# Computed volumes per atom of crystals that contain gallium

This table holds calculated values, not measured ones: the volumes per atom of 12 crystals that contain gallium, obtained with PBE in the unnamed code. The mean atomic mass is not a result of the calculations. It follows from the formula.

| crystal | structure | mean atomic mass (u) | volume per atom (Å³) |
|---|---|---|---|
| GaSb3 | P-6m2 | 108.75 | 30.9 |
| GaAs4 | P6/mmm | 73.88 | 28.1 |
| Ga2TeS5 | I4 | 53.42 | 26.4 |
| Ga3H | Fm-3m | 52.54 | 15.3 |
| GaPtC2N2 | C2/m | 52.81 | 13.1 |
| AlGa3N2 | R-3m | 44.03 | 13.1 |
| Ga2SnO4 | spinel | 46.02 | 12.8 |
| GaCu6Si | P1 | 59.89 | 12.5 |
| Ga2C3N6 | R-3c | 23.59 | 11.9 |
| GaB2 | fluorite | 30.45 | 11.1 |
| GaN | P6_422 | 41.87 | 10.8 |
| Al5GaN6 | P-3m1 | 24.06 | 8.6 |

As a tendency, the mean atomic mass and the volume per atom rise together in this table. The tendency does not hold for GaCu6Si and Ga3H. The mean atomic mass of GaCu6Si is 59.89 u and that of Ga3H is 52.54 u, but the volume per atom of GaCu6Si, 12.5 Å³, is smaller than the 15.3 Å³ of Ga3H. If I take the 5 crystals that contain nitrogen, their volumes per atom average 11.5 Å³. For the rest of the table the average is 19.6 Å³. In mean atomic mass, Ga2TeS5 and Ga3H are nearly twins (53.42 u and 52.54 u). In volume per atom they are not, with 26.4 Å³ for Ga2TeS5 and 15.3 Å³ for Ga3H. Measured volumes are usually a little smaller than those from PBE, so the densities here are likely slightly too low.